## On the band gaps of crystals that contain zinc

In the table that follows, 13 crystals that contain zinc are listed together with their band gaps, as calculated with r2SCAN+D4 in VASP. The structures used here had previously been relaxed with PBE. The column of mean atomic masses is derived from the formulae and does not depend on the calculations.

```
crystal	structure	mean atomic mass (u)	band gap (eV)
SrZn2Sb2	P-3m1	92.38	0.00
Zn4Hg4SeS7	P3m1	85.45	0.46
Zn4Te2SeS	P4mm	78.47	0.00
Zn6Te3SeS2	P31m	76.51	0.77
Zn5Te2SeS2	I-4m2	72.52	1.40
Zn7Se5S2	R3m	65.47	1.74
ZnCu4	I4/m	63.91	0.00
MgZnCd2O4	P3m1	47.31	0.76
Ca2ZnCdO4	P4/mmm	40.24	0.52
Mg3Zn5O8	Pm	32.99	1.99
MgZnO2	Pmc2_1	30.42	2.54
MgZnO2	P-4m2	30.42	2.40
MgZnO2	Pmn2_1	30.42	2.28
```

The mean atomic mass tends to be lower where the band gap is larger. The tendency does not hold for Zn6Te3SeS2 and ZnCu4. Here Zn6Te3SeS2 has the larger band gap (0.77 eV, against 0.00 eV for ZnCu4), but its mean atomic mass, 76.51 u, is higher than the 63.91 u found for ZnCu4. The mean band gap is 1.99 eV among the 5 crystals that contain magnesium and 0.61 eV among the remaining ones.